## Calculated formation energy, volume per atom and density for crystals of three elements

Here we have 9 crystals of three elements, and the table gives their formation energy, volume per atom and density as we calculate them with MACE-MPA-0 in MACE 0.3.16. We don't compute the mean atomic mass. It follows directly from the chemical formula.

| crystal | formation energy (eV/atom) | volume per atom (Å³) | mean atomic mass (u) | density (g/cm³) |
|---|---|---|---|---|
| CdSnN2 (R3m) | 0.33 | 16.3 | 65 | 6.612 |
| Co2Ni2Cu (Immm) | 0.03 | 11.1 | 60 | 8.906 |
| WMoN2 (P-3m1) | -0.31 | 10.0 | 77 | 12.835 |
| CuRh2O4 (spinel) | -0.81 | 11.4 | 48 | 6.925 |
| Al3InS6 (R3) | -0.87 | 18.7 | 39 | 3.439 |
| InHgO2 (P6_3/mmc) | -1.09 | 16.6 | 87 | 8.707 |
| TiTe2O6 (P2_1/c) | -1.86 | 16.8 | 44 | 4.370 |
| K3ICl2 (P-6m2) | -1.86 | 36.7 | 53 | 2.375 |
| Hf2SnO6 (P-3m1) | -2.97 | 11.0 | 64 | 9.611 |

- Volume per atom and density tend to pull in opposite directions here: a larger volume per atom usually comes with a lower density.
- Compare InHgO2 with CdSnN2. With 16.6 Å³ against 16.3 Å³, InHgO2 has the larger volume per atom, yet its density of 8.707 g/cm³ comes out higher than the 6.612 g/cm³ we find for CdSnN2.
- InHgO2 has the larger volume per atom, yet it is the denser of the two. The reason is that its atoms are heavier on average, 87 u against 65 u for CdSnN2. Density is mean atomic mass over volume per atom, so the heavier atoms more than make up for the extra room.